The table lists change in volume per atom and distance to the site's neighbours for 9 point defects in crystals that contain lithium. All values were calculated with PBEsol in VASP.

```json
[
  {"crystal": "LiFeP", "crystal structure": "P4/nmm", "defect": "25% Sb", "change in volume (%)": 7.9, "mean distance to neighbours (Å)": 2.465},
  {"crystal": "LiMg2", "crystal structure": "P-3m1", "defect": "Pb-doped, cell of 24 atoms", "change in volume (%)": 0.7, "mean distance to neighbours (Å)": 3.175},
  {"crystal": "Li2MgTl", "crystal structure": "Heusler", "defect": "6.25% Zn", "change in volume (%)": -0.8, "mean distance to neighbours (Å)": 2.831},
  {"crystal": "LiGaO2", "crystal structure": "R-3m", "defect": "F-doped, cell of 28 atoms", "change in volume (%)": 3.7, "mean distance to neighbours (Å)": 2.180},
  {"crystal": "LiNbO2", "crystal structure": "P6_3/mmc", "defect": "12.5% Ti", "change in volume (%)": -0.7, "mean distance to neighbours (Å)": 2.085},
  {"crystal": "Li3N", "crystal structure": "P6/mmm", "defect": "Mg-doped, +1% biaxial strain in the (0001) plane, cell of 32 atoms", "change in volume (%)": 1.2, "mean distance to neighbours (Å)": 1.979},
  {"crystal": "Li4GeO4", "crystal structure": "Cmcm", "defect": "Sb-doped, cell of 36 atoms", "change in volume (%)": 3.0, "mean distance to neighbours (Å)": 1.986},
  {"crystal": "Li2IrReO6", "crystal structure": "R3", "defect": "Nb-doped, cell of 40 atoms", "change in volume (%)": 0.9, "mean distance to neighbours (Å)": 1.966},
  {"crystal": "Na3LiS4", "crystal structure": "P3m1", "defect": "4.17% N", "change in volume (%)": -1.4, "mean distance to neighbours (Å)": 1.684}
]
```

Change in volume per atom says little about distance to the site's neighbours in this set. No clear pattern shows.